Computed ionisation energy, electron affinity and band gap for a set of films with (001) faces

This table collects the calculated ionisation energy, electron affinity and band gap of 8 films with (001) faces. VASP serves for all calculations, which use HSE06. Before computing these values, we optimize the structures with PBEsol.

<table>
<tr><th>crystal</th><th>crystal structure</th><th>film</th><th>ionisation energy (eV)</th><th>electron affinity (eV)</th><th>band gap (eV)</th></tr>
<tr><td>CaMgSi(001)</td><td>Pnma</td><td>4.1 Å</td><td>2.79</td><td>2.033</td><td>0.8</td></tr>
<tr><td>RhAsTe(001)</td><td>P2_13</td><td>6.2 Å</td><td>5.17</td><td>4.361</td><td>0.8</td></tr>
<tr><td>InI(001)</td><td>Cmcm</td><td>9.4 Å</td><td>5.45</td><td>3.285</td><td>2.2</td></tr>
<tr><td>AgCl(001)</td><td>–</td><td>8 Å, Ag at the surface</td><td>6.26</td><td>3.722</td><td>2.5</td></tr>
<tr><td>Si(001)</td><td>diamond</td><td>5.4 Å, H-capped</td><td>5.87</td><td>3.100</td><td>2.8</td></tr>
<tr><td>CsAgCl2(001)</td><td>–</td><td>14 Å, Ag at the surface</td><td>7.87</td><td>4.315</td><td>3.6</td></tr>
<tr><td>NbInO4(001)</td><td>P2/c</td><td>7.7 Å</td><td>7.62</td><td>3.432</td><td>4.2</td></tr>
<tr><td>CaBr2(001)</td><td>Pnnm</td><td>4.3 Å</td><td>8.28</td><td>2.247</td><td>6.0</td></tr>
</table>

A higher ionisation energy mostly goes with a larger band gap in this set. Compared with Si(001), AgCl(001) has a higher ionisation energy (6.26 eV against 5.87 eV), yet a smaller band gap (2.5 eV against 2.8 eV), contrary to the trend.